# Calculated band gap and interlayer binding energy of sheets that contain tellurium

Below are 6 sheets that contain tellurium with their band gap and interlayer binding energy. All values were calculated with rVV10 using VASP 6.6.1.

| crystal | form | band gap (eV) | binding energy of the two layers (J/m²) |
|---|---|---|---|
| WTeSe | turned 180°, Se over Te | 0.7 | 0.3226 |
| SnBiSbTe4 | parallel, Te over Bi | 0.5 | 0.3729 |
| SnSb2Te4 | parallel, Te over Sb | 0.4 | 0.3842 |
| As2Te2S | turned 180°, Te over S | 0.7 | 0.4153 |
| GaGeSbTe4 | turned 180°, Te over Ga | 0.0 | 0.4431 |
| GePbTeSe2 | parallel, Se over Pb | 0.0 | 0.5643 |

- Interlayer binding energy and band gap tend to move in opposite directions in this table.
- As2Te2S goes against this: its interlayer binding energy is higher than that of SnBiSbTe4 (0.4153 J/m² against 0.3729 J/m²), yet its band gap is larger (0.7 eV against 0.5 eV).
- The highest interlayer binding energy in the table belongs to GePbTeSe2 (0.5643 J/m²), the lowest to WTeSe (0.3226 J/m²).